This table reports calculated formation energy and volume per atom for 12 crystals that contain tellurium. The calculations used r2SCAN+rVV10 in VASP.

```
crystal       structure  formation energy (eV/atom)  volume per atom (Å³)
Cd4Te3S              Cm                       −0.55                 32.13
GeBiSbTe4           R3m                       −0.14                 31.94
TaSnTe4            P2/m                       −0.27                 30.98
Hf2Te3Se           P3m1                       −0.95                 29.65
Zr3WTe7Se            Pm                       −0.75                 29.35
Sb2TeSe2            R3m                       −0.24                 29.01
GaGe2SbTe5          R3m                       −0.11                 28.69
Bi3SbTeSe3S2         Cm                       −0.39                 28.63
ZrMoTe4           P-6m2                       −0.56                 28.37
Ga4GeTe6S         P-3m1                       −0.20                 26.13
Sn4Te2Se3O3          Pm                       −0.65                 23.98
Mo4TeSe5S2         P3m1                       −0.74                 20.57
```

Sorting the crystals by volume per atom does not produce any clear ordering in formation energy. Among the entries, the highest formation energy belongs to GaGe2SbTe5, at −0.11 eV/atom, and the lowest to Hf2Te3Se, at −0.95 eV/atom. Although the volume per atom of Zr3WTe7Se (29.35 Å³) is close to that of Sb2TeSe2 (29.01 Å³), the formation energy is −0.75 eV/atom for Zr3WTe7Se and −0.24 eV/atom for Sb2TeSe2.